For 12 crystals of space group R3m, elastic constant C12, Debye temperature, minimum optical phonon frequency and elastic constant C44 were calculated with PET-OMat-S using UPET. The results are given below.

| crystal | C12 (GPa) | elastic Debye temperature (K) | min. optical phonon at Γ (cm⁻¹) | C44 (GPa) |
|---|---|---|---|---|
| ZrTiSiN | 115.2 | 389.1 | 145.0 | 30.7 |
| TiWMoC2 | 101.8 | 502.4 | 108.0 | 111.8 |
| GeTe | 20.0 | 197.0 | 97.3 | 23.7 |
| B5Sb3As2 | 47.9 | 507.5 | 69.1 | 82.3 |
| Al2SbAs | 34.6 | 319.8 | 57.8 | 28.7 |
| MgCdCu2O4 | 92.9 | 310.9 | 43.8 | 16.6 |
| ZnCdSe2 | 33.5 | 219.6 | 43.0 | 17.8 |
| Al5Sb3As2 | 33.6 | 308.8 | 39.2 | 28.0 |
| Al4CdAs4Se | 38.1 | 328.8 | 36.1 | 29.0 |
| Zn2Cd3SeS4 | 38.1 | 245.9 | 30.9 | 18.4 |
| CuAgBr2 | 25.6 | 130.5 | 24.3 | 5.7 |
| Mg6CdTe4Se3 | 28.4 | 197.7 | 20.0 | 11.3 |

Of all entries, ZrTiSiN shows the highest minimum optical phonon frequency (145.0 cm⁻¹) and Mg6CdTe4Se3 the lowest (20.0 cm⁻¹). A higher minimum optical phonon frequency mostly goes with a higher elastic constant C44 in this table. Compared with Al4CdAs4Se, GeTe has a higher minimum optical phonon frequency (97.3 cm⁻¹ against 36.1 cm⁻¹) but a lower elastic constant C44 (23.7 GPa against 29.0 GPa), contrary to the tendency. Separating the 5 crystals that contain cadmium from the others gives mean minimum optical phonon frequencies of 34.8 cm⁻¹ and 77.2 cm⁻¹, respectively.